Calculated volume per atom, Young's modulus and elastic constant C12 for crystals of space group Pm-3m

I ran 8 crystals of space group Pm-3m through MACE at the MACE-MPA-0 level. The table gives their volume per atom, Young's modulus and elastic constant C12.

| crystal | volume per atom (Å³) | Young's modulus (GPa) | C12 (GPa) |
|---|---|---|---|
| K3AuO | 29.3 | 27.08 | 8.41 |
| ScGe4Sn3 | 23.7 | 33.34 | 28.21 |
| Sc3TlB | 20.3 | 103.54 | 24.01 |
| Ca3AsN | 21.6 | 112.03 | 33.46 |
| Sc3GaO | 16.7 | 159.98 | 66.04 |
| CeB6 | 10.0 | 217.92 | 81.79 |
| Mg3CuO4 | 9.6 | 244.43 | 108.00 |
| Hf3InN4 | 11.9 | 276.52 | 174.28 |

Of all these crystals, Hf3InN4 has the highest elastic constant C12 and K3AuO the lowest. The values are 174.28 GPa and 8.41 GPa. Crystals with a higher Young's modulus mostly have a higher elastic constant C12 as well. It's a tendency, not a rule. It doesn't hold for every pair. Sc3TlB has a Young's modulus of 103.54 GPa and ScGe4Sn3 one of 33.34 GPa. Still, the elastic constant C12 of Sc3TlB (24.01 GPa) is lower than that of ScGe4Sn3 (28.21 GPa).